Table of mean nearest-neighbour distance and density: crystals that contain oxygen

The following table holds 12 crystals that contain oxygen together with their mean nearest-neighbour distance and density, all calculated by me with PET-MAD-S 1.6 in UPET.

| crystal | structure | mean nearest-neighbour distance (Å) | density (g/cm³) |
|---|---|---|---|
| YGaH2O4 | Pm | 1.422 | 4.8 |
| Al3GaO6 | R3 | 1.868 | 4.7 |
| W2SiGeO8 | Pmmm | 1.872 | 8.2 |
| Ni3O4 | Fd-3m | 1.890 | 6.2 |
| NbInO4 | C2/m | 1.939 | 5.3 |
| TaRhO4 | I4_1md | 1.965 | 8.6 |
| CaZnO2 | P3m1 | 2.030 | 3.9 |
| NaGaO2 | P6_3/mmc | 2.035 | 4.2 |
| ZrHfO4 | P2/c | 2.065 | 6.5 |
| MgCd3O4 | Cm | 2.081 | 5.9 |
| In2O | Pn-3m | 2.159 | 6.6 |
| SrZrO3 | I4/mcm | 2.194 | 5.4 |

I looked for a connection between the density and the mean nearest-neighbour distance but see none that is clear. The mean nearest-neighbour distance is largest for SrZrO3, with 2.194 Å, and smallest for YGaH2O4, with 1.422 Å.